The lattice parameter a and Fermi velocity of crystals of the NiAs type

Listed below are 15 crystals of the NiAs type with their lattice parameter a and Fermi velocity, each worked out in VASP with LDA.

| crystal | a (Å) | mean Fermi velocity (×10⁵ m/s) |
|---|---|---|
| AgRu | 2.68 | 3.216 |
| AgPt | 2.75 | 8.617 |
| TiO | 2.80 | 2.101 |
| WN | 2.81 | 8.360 |
| CrP | 3.02 | 3.656 |
| HfN | 3.10 | 5.808 |
| ZrN | 3.15 | 5.676 |
| BAs | 3.19 | 11.439 |
| NbS | 3.24 | 5.497 |
| NbP | 3.27 | 3.567 |
| HfSe | 3.39 | 5.071 |
| HfP | 3.58 | 4.994 |
| AlAs | 3.72 | 6.729 |
| LaS | 3.96 | 3.814 |
| MoSb | 4.28 | 4.006 |

In this table, the Fermi velocity and the lattice parameter a show no clear relation to each other.